Table of mean nearest-neighbour distance and minimum direct gap for films with (100) faces

This entry collects mean nearest-neighbour distance and minimum direct gap for 11 films with (100) faces. None of the values is measured: I calculated all of them in SIESTA with LDA.

| crystal | crystal structure | film | mean nearest-neighbour distance (Å) | minimum direct gap (eV) |
|---|---|---|---|---|
| Cd2TeSe(100) | Pmn2_1 | 8.9 Å | 2.638 | 1.49 |
| GaInTeS(100) | Pmn2_1 | 6.1 Å | 2.523 | 0.28 |
| Al2Ga2In2Sb3As3(100) | – | 8 Å, Sb at the surface | 2.511 | 0.52 |
| AlGaInAs3(100) | – | 8 Å, As at the surface | 2.472 | 1.21 |
| SnO2(100) | rutile | 9.5 Å | 2.043 | 1.37 |
| HfO2(100) | P4_2/nmc | 8.8 Å | 2.034 | 3.36 |
| MgF2(100) | rutile | 13.9 Å | 1.951 | 6.54 |
| ZnO(100) | P4_2/mnm | 11.0 Å | 1.886 | 1.28 |
| HfTiO4(100) | I-4m2 | 3.9 Å | 1.879 | 4.05 |
| TiO2(100) | rutile | 4.6 Å | 1.809 | 3.33 |
| YPO4(100) | – | 10 Å, O at the surface | 1.663 | 5.12 |

The minimum direct gap ranges from 0.28 eV for GaInTeS(100) to 6.54 eV for MgF2(100). On the whole, the minimum direct gap is smaller where the mean nearest-neighbour distance is larger. Cd2TeSe(100) has a larger mean nearest-neighbour distance than AlGaInAs3(100) (2.638 Å against 2.472 Å), yet its minimum direct gap is larger: 1.49 eV against 1.21 eV. MgF2(100) and TiO2(100) depart from the tendency as well. Although MgF2(100) has the larger mean nearest-neighbour distance of the two (1.951 Å versus 1.809 Å), its minimum direct gap (6.54 eV) is larger than that of TiO2(100) (3.33 eV). A near match in mean nearest-neighbour distance (1.886 Å for ZnO(100), 1.879 Å for HfTiO4(100)) does not bring a match in minimum direct gap, which is 1.28 eV and 4.05 eV respectively. Among the crystals that contain indium, 3 in all, the minimum direct gap averages 0.67 eV. The remaining crystals average 3.32 eV.